The values in the table were not taken from experiment but calculated with LAK in VASP 6.6.1: they gave the net spin moments per atom of 7 crystals that contain copper. All crystal structures had been relaxed beforehand with PBE. Unlike the other columns, the mean atomic mass was not calculated but taken from the chemical formula.

<table>
<tr><th>crystal</th><th>structure</th><th>mean atomic mass (u)</th><th>net moment per atom (μB)</th></tr>
<tr><td>FeCu2SnS4</td><td>Fmm2</td><td>54</td><td>0.000</td></tr>
<tr><td>Al2CuHgO4</td><td>P-6m2</td><td>48</td><td>0.041</td></tr>
<tr><td>ZnCuO2</td><td>P-4m2</td><td>40</td><td>0.250</td></tr>
<tr><td>CdCu2O3</td><td>I-4m2</td><td>48</td><td>0.333</td></tr>
<tr><td>NiCu</td><td>P3m1</td><td>61</td><td>0.341</td></tr>
<tr><td>Al4Co2NiCuRu4</td><td>C2/m</td><td>63</td><td>0.363</td></tr>
<tr><td>Co2NiCu3Ir2</td><td>P1</td><td>94</td><td>0.758</td></tr>
</table>

Crystals with a larger net spin moment per atom mostly had a higher mean atomic mass as well, though the tendency was not strict. This did not hold for ZnCuO2 and FeCu2SnS4. Although the net spin moment per atom was larger for ZnCuO2 (0.250 μB) than for FeCu2SnS4 (0.000 μB), the mean atomic mass of ZnCuO2 (40 u) was lower than that of FeCu2SnS4 (54 u). For the 3 entries that contain nickel, the mean net spin moment per atom came to 0.487 μB, whereas the other entries gave 0.156 μB. At one end of the range stood Co2NiCu3Ir2, with a net spin moment per atom of 0.758 μB, the largest net spin moment per atom in the table. At the other end stood FeCu2SnS4, with 0.000 μB.